Formation energy, mean nearest-neighbour distance and density across crystals that contain sulfur

For 17 crystals that contain sulfur, I give the formation energy, mean nearest-neighbour distance and density below. These are calculated values, obtained with PET-OMat-S+D3(BJ) as implemented in UPET. The mean atomic mass is not a calculated result. It follows directly from the formula.

```
crystal        structure  formation energy (eV/atom)  mean nearest-neighbour distance (Å)  mean atomic mass (u)  density (g/cm³)
Cd4Te3S             Pmm2                      -0.419                                2.686                 108.1            5.600
CdHg2S3           Cmc2_1                      -0.355                                2.548                 101.6            6.561
In4TeSe2S            R3m                      -0.444                                2.683                  97.1            5.409
Cd4Se3S             Pmm2                      -0.581                                2.597                  89.8            5.371
Sn4Se7S               Cm                      -0.398                                2.692                  88.3            5.774
In8Se5S3              Cm                      -0.530                                2.593                  88.1            5.166
Hf2SN2             P-3m1                      -1.935                                2.241                  83.4            9.897
Pt2Sn2SeS7          P3m1                      -0.472                                2.502                  77.6            6.434
AlGa3In4Se6S2       P3m1                      -0.541                                2.540                  77.1            4.926
Sn4TeS7             P3m1                      -0.472                                2.613                  68.9            4.772
Co4Sb3AsS4            R3                      -0.512                                2.334                  67.0            7.174
SrIn2S4             Cccm                      -1.167                                2.545                  63.6            4.154
SnS2               Fd-3m                      -0.548                                2.581                  60.9            4.402
TiSnSeS3            P3m1                      -0.882                                2.518                  57.0            4.464
AlInS3                Cm                      -0.866                                2.401                  47.6            3.852
Mg3Se2S            P-6m2                      -1.306                                2.664                  43.8            3.771
K2Na2H4SeS3           Cm                      -0.781                                1.864                  25.3            2.098
```

Of all entries, CdHg2S3 shows the highest formation energy, -0.355 eV/atom. At the other end is Hf2SN2, with -1.935 eV/atom. The formation energy and the mean atomic mass tend to rise together in this table. Compare SnS2 with Hf2SN2: SnS2 has the higher formation energy (-0.548 eV/atom versus -1.935 eV/atom), but a mean atomic mass (60.9 u) that is lower than that of Hf2SN2 (83.4 u).